Calculations with r2SCAN in GPAW 26.7.0 provided the minimum direct gap and effective hole mass of the 6 crystals that contain antimony in the table. The column of mean atomic masses follows from the formulas and requires no calculation of the crystals.

```
crystal	mean atomic mass (u)	minimum direct gap (eV)	hole mass (mₑ)
GaB2Sb2As (Imm2)	68	1.448	0.16
CaMnSbF (P4/nmm)	59	1.062	0.42
Sb2O3 (Fdd2)	58	3.509	1.05
Nb2VSbO10 (Pm)	37	1.454	2.16
AlGa2SbAs2 (Cm)	73	1.054	0.15
Ga4InSb5 (I-4)	100	0.368	0.05
```

With 3.509 eV, the minimum direct gap of Sb2O3 is the largest in the set. With 0.368 eV, that of Ga4InSb5 is the smallest. The mean atomic mass tends to decrease as the minimum direct gap increases: crystals whose minimum direct gap is larger mostly have a lower mean atomic mass. Although the minimum direct gap of GaB2Sb2As (1.448 eV) is larger than that of CaMnSbF (1.062 eV), the mean atomic mass of GaB2Sb2As (68 u) is higher than that of CaMnSbF (59 u). The mean minimum direct gap is 0.957 eV over the 3 entries that contain gallium and 2.008 eV over all other entries. For GaB2Sb2As and Nb2VSbO10, the minimum direct gap differs only slightly (1.448 eV against 1.454 eV), whereas the mean atomic mass differs considerably (68 u against 37 u).